**Volume per atom and minimum direct gap in a set of crystals that contain boron**

What follows is a table of volume per atom and minimum direct gap for 12 crystals that contain boron, computed with revTPSS in VASP 6.6.1. Mean atomic masses are taken from the formulas rather than calculated.

```json
[
  {"crystal": "ScBO3", "structure": "R-3c", "volume per atom (Å³)": 10.20, "mean atomic mass (u)": 20.75, "minimum direct gap (eV)": 4.424},
  {"crystal": "LiAgB2S4", "structure": "I-4", "volume per atom (Å³)": 15.37, "mean atomic mass (u)": 33.08, "minimum direct gap (eV)": 2.525},
  {"crystal": "LiAgB2Se4", "structure": "I-4", "volume per atom (Å³)": 18.27, "mean atomic mass (u)": 56.54, "minimum direct gap (eV)": 2.106},
  {"crystal": "ScBN2", "structure": "P3m1", "volume per atom (Å³)": 10.33, "mean atomic mass (u)": 20.95, "minimum direct gap (eV)": 2.080},
  {"crystal": "LiAgB2Te4", "structure": "I-4", "volume per atom (Å³)": 23.42, "mean atomic mass (u)": 80.85, "minimum direct gap (eV)": 1.321},
  {"crystal": "Al3GaB2As6", "structure": "P31m", "volume per atom (Å³)": 19.57, "mean atomic mass (u)": 51.82, "minimum direct gap (eV)": 0.663},
  {"crystal": "InBN2", "structure": "P3m1", "volume per atom (Å³)": 10.55, "mean atomic mass (u)": 38.41, "minimum direct gap (eV)": 0.582},
  {"crystal": "Al3B2As3P2", "structure": "Imm2", "volume per atom (Å³)": 18.12, "mean atomic mass (u)": 38.93, "minimum direct gap (eV)": 0.491},
  {"crystal": "B4SbP3", "structure": "Amm2", "volume per atom (Å³)": 13.13, "mean atomic mass (u)": 32.24, "minimum direct gap (eV)": 0.439},
  {"crystal": "AlBAs2", "structure": "Pmn2_1", "volume per atom (Å³)": 17.95, "mean atomic mass (u)": 46.91, "minimum direct gap (eV)": 0.423},
  {"crystal": "GaB3As4", "structure": "Pmm2", "volume per atom (Å³)": 15.68, "mean atomic mass (u)": 50.23, "minimum direct gap (eV)": 0.405},
  {"crystal": "GaB3P4", "structure": "P-43m", "volume per atom (Å³)": 13.62, "mean atomic mass (u)": 28.26, "minimum direct gap (eV)": 0.348}
]
```

In general, a larger volume per atom comes with a higher mean atomic mass in this table. Not every crystal follows the trend. For Al3B2As3P2 the volume per atom is 18.12 Å³, larger than the 15.68 Å³ of GaB3As4, and still its mean atomic mass (38.93 u) is lower than that of GaB3As4 (50.23 u). With only one element changing down its group, LiAgB2S4 15.37 Å³, LiAgB2Se4 18.27 Å³, LiAgB2Te4 23.42 Å³, the volume per atom rises each time. If you take the 3 crystals that contain lithium, their volume per atom averages 19.02 Å³, while the rest come to 14.35 Å³.